The following table gives the effective hole mass and band gap of 9 crystals that contain silicon. The values are results of BLYP calculations carried out in VASP. Structural relaxation preceded these calculations and was done with PBEsol. The column of mean atomic mass derives from the formula alone, not from the calculations.

```
crystal     structure  mean atomic mass (u)  hole mass (mₑ)  band gap (eV)
Si3Ge3SnC          Cm                    54             0.2           0.33
SiGeSn2O8        P2/m                    39             1.4           1.62
HfTiSiGeO8         Pm                    38             1.8           1.87
HfTi2SiO8          Pm                    36             1.9           1.77
SiGe2SnO8          Pm                    35             1.4           1.86
Si3SnO8          P3m1                    28             2.2           3.17
ZrSi3O8          P3m1                    25             1.7           4.56
Si3GeO8          P3m1                    24             1.8           4.78
TiSi3O8          P3m1                    22             1.5           4.26
```

- On the whole, the band gap is smaller where the mean atomic mass is higher.
- HfTiSiGeO8 and HfTi2SiO8 do not fit the pattern. With 38 u, HfTiSiGeO8 has a higher mean atomic mass than HfTi2SiO8 with 36 u, yet the band gap of HfTiSiGeO8 (1.87 eV) is larger than that of HfTi2SiO8 (1.77 eV).
- Of the crystals in the table, Si3GeO8 has the largest band gap, at 4.78 eV, and Si3Ge3SnC the smallest, at 0.33 eV.